## Table of ionisation energy, electron affinity and minimum direct gap for films that contain aluminium

All entries in the table come from PBE calculations in GPAW 26.7.0 with local orbitals and give the ionisation energy, electron affinity and minimum direct gap of 10 films that contain aluminium. The geometries come from a prior relaxation with PBEsol.

| crystal | crystal structure | film | ionisation energy (eV) | electron affinity (eV) | minimum direct gap (eV) |
|---|---|---|---|---|---|
| YAl2InN4(010) | – | 12 Å, Y at the surface | 3.024 | 2.05 | 0.97 |
| ScAl2InN4(010) | – | 12 Å, Sc at the surface | 3.566 | 2.30 | 1.27 |
| Al3SbAs2(100) | Imm2 | 10.3 Å | 5.009 | 4.33 | 0.92 |
| Al2GaAsP2(010) | Imm2 | 11.7 Å | 5.226 | 4.17 | 1.69 |
| Al4GaP5(100) | I-4 | 13.0 Å | 5.458 | 4.61 | 1.10 |
| Al2GaInN4(010) | – | 12 Å, Ga at the surface | 5.532 | 4.17 | 1.57 |
| Al3Ga2As2P3(010) | Cm | 3.9 Å | 5.555 | 3.56 | 2.19 |
| Al2GaP3(11-20) | P3m1 | 7.7 Å | 5.558 | 4.21 | 1.52 |
| Al2GaInP4(010) | Cm | 3.9 Å | 5.663 | 3.58 | 2.22 |
| GaAlN2(11-20) | P3m1 | 9.4 Å | 5.830 | 3.46 | 2.37 |

The minimum direct gap is largest for GaAlN2(11-20), at 2.37 eV, and smallest for Al3SbAs2(100), at 0.92 eV. A higher ionisation energy mostly goes with a larger minimum direct gap, though not in every case.

Al2GaP3(11-20) runs against this trend: its ionisation energy is higher than that of Al2GaAsP2(010) (5.558 eV against 5.226 eV), yet its minimum direct gap is smaller (1.52 eV against 1.69 eV). For the 7 crystals that contain gallium, the mean minimum direct gap comes to 1.81 eV. The other crystals average 1.05 eV.